## Band gap and electron affinity across films that contain oxygen

Let's start with the table. It has 7 films that contain oxygen, and the band gap and electron affinity for each come from calculations with r2SCAN+D4 in VASP 6.6.1. We took the structures as relaxed with PBE and then ran the calculations on them.

| crystal | crystal structure | film | band gap (eV) | electron affinity (eV) |
|---|---|---|---|---|
| LaCuSO(100) | P4/nmm | 8.0 Å | 1.88 | 2.19 |
| CdO(110) | zinc blende | 14.6 Å | 0.55 | 5.32 |
| Mg3ZnO4(11-20) | P3m1 | 4.9 Å | 2.78 | 2.82 |
| MgO(100) | P4_2/mnm | 13.9 Å | 3.53 | 2.23 |
| Al2O3(0001) | R-3c | 8.8 Å | 5.47 | 1.46 |
| Li2SO4(001) | P2_1/c | 8.0 Å | 6.46 | 0.89 |
| SiO2(001) | rutile | 8.1 Å | 3.14 | 4.05 |

For electron affinity, the two ends are CdO(110) at 5.32 eV and Li2SO4(001) at 0.89 eV. If you sort by electron affinity, the band gap mostly goes down, so a larger electron affinity tends to come with a smaller band gap. Not every crystal fits, though. SiO2(001) has an electron affinity of 4.05 eV against 2.19 eV for LaCuSO(100), but its band gap, at 3.14 eV, is larger than the 1.88 eV of LaCuSO(100).